Calculations with PBE in the unnamed code gave the density and volume per atom of 7 crystals of space group I4/mmm, which the table reports. The mean atomic mass requires no calculation. It is fixed by the formula.

```
crystal   density (g/cm³)  mean atomic mass (u)  volume per atom (Å³)
BaCd3Se4            6.519                    99                  25.2
Y2HfF               6.278                    94                  24.8
Ge2Sn               6.637                    88                  22.0
Al3Au               6.910                    69                  16.7
Rb2AgS2             3.323                    69                  34.3
Ta2H5               8.977                    52                   9.7
K2Be                1.090                    29                  44.3
```

In the table, the volume per atom of K2Be (44.3 Å³) is the largest, and that of Ta2H5 (9.7 Å³) the smallest. In most cases, a higher density goes with a smaller volume per atom.

Compared with Y2HfF, BaCd3Se4 has a higher density (6.519 g/cm³ against 6.278 g/cm³) but a volume per atom that is larger (25.2 Å³ against 24.8 Å³). This pair runs against the tendency. BaCd3Se4 is denser than Y2HfF because its atoms are heavier on average (99 u against 94 u). Its larger volume per atom does not offset this.